**Results for crystals that contain nickel: density of states near the Fermi level and Fermi velocity**

VASP was used with r2SCAN to calculate the density of states near the Fermi level and Fermi velocity of 10 crystals that contain nickel. The table gives the results. Before these calculations, the structures had been relaxed with PBEsol. The mean atomic mass comes from the formula alone. No calculation is needed for it.

```
crystal  structure  DOS within 0.2 eV of the Fermi level (states/eV per atom)  mean atomic mass (u)  mean Fermi velocity (×10⁵ m/s)
ZnCr2Ni     P4/mmm                                                       1.05                 57.02                            2.63
CoNi2Cu       C2/m                                                       0.85                 59.97                            3.24
Co2NiPd       Pmmm                                                       0.83                 70.74                            3.37
Co2Ni       I4/mmm                                                       0.82                 58.85                            3.81
TiAlNi2    Heusler                                                       0.80                 48.06                            3.12
ScNi2Sn    Heusler                                                       0.58                 70.26                            3.94
ScGaNi2    Heusler                                                       0.57                 58.02                            4.91
NiRuGe2     P4/mmm                                                       0.45                 76.26                            4.61
AlNiCu        Imm2                                                       0.44                 49.74                            6.52
AlNi          R-3m                                                       0.37                 42.84                            6.67
```

In most pairs of crystals, the one with the higher density of states near the Fermi level has the lower Fermi velocity. Check Co2NiPd and TiAlNi2 for yourself. Co2NiPd has the higher density of states near the Fermi level (0.83 states/eV per atom, against 0.80 states/eV per atom for TiAlNi2), yet its Fermi velocity (3.37 ×10⁵ m/s) is higher than that of TiAlNi2 (3.12 ×10⁵ m/s). For ZnCr2Ni, the density of states near the Fermi level is 1.05 states/eV per atom. No other crystal here reaches that. At the other end stands AlNi, with 0.37 states/eV per atom.